Crystals of space group Cm compared by formation energy and density

For 8 crystals of space group Cm, the formation energy and density were calculated with LDA, using CP2K 2026.2, and the results are collected in the following table. The column of mean atomic mass is obtained from the formula of each crystal rather than from the calculations.

```
crystal      formation energy (eV/atom)  density (g/cm³)  mean atomic mass (u)
GaSn11                             0.07             7.50                114.63
Ge2Sb4Te7Se                       -0.10             6.55                114.61
GaInAs2                           -0.25             5.59                 83.60
GaIn4BAs6                         -0.05             5.71                 82.45
MgZn2CdSe4                        -0.75             5.01                 72.92
Zn2SeS                            -0.80             4.96                 60.45
ZrTiN2                            -2.20             6.65                 41.78
Al3AsP2                           -0.58             2.91                 36.30
```

A higher formation energy is, for the most part, accompanied by a higher mean atomic mass. Al3AsP2 departs from this tendency. Its formation energy is higher than that of Zn2SeS (-0.58 eV/atom against -0.80 eV/atom), yet its mean atomic mass is lower (36.30 u against 60.45 u).

Of the crystals listed, GaSn11 has the highest formation energy, at 0.07 eV/atom, and ZrTiN2 the lowest formation energy, at -2.20 eV/atom. A mean formation energy of -0.08 eV/atom is found for the 3 crystals that contain gallium, as against -0.89 eV/atom for the rest of the table. Volumes calculated with LDA tend to be slightly smaller than measured ones, so the densities are correspondingly a little too high.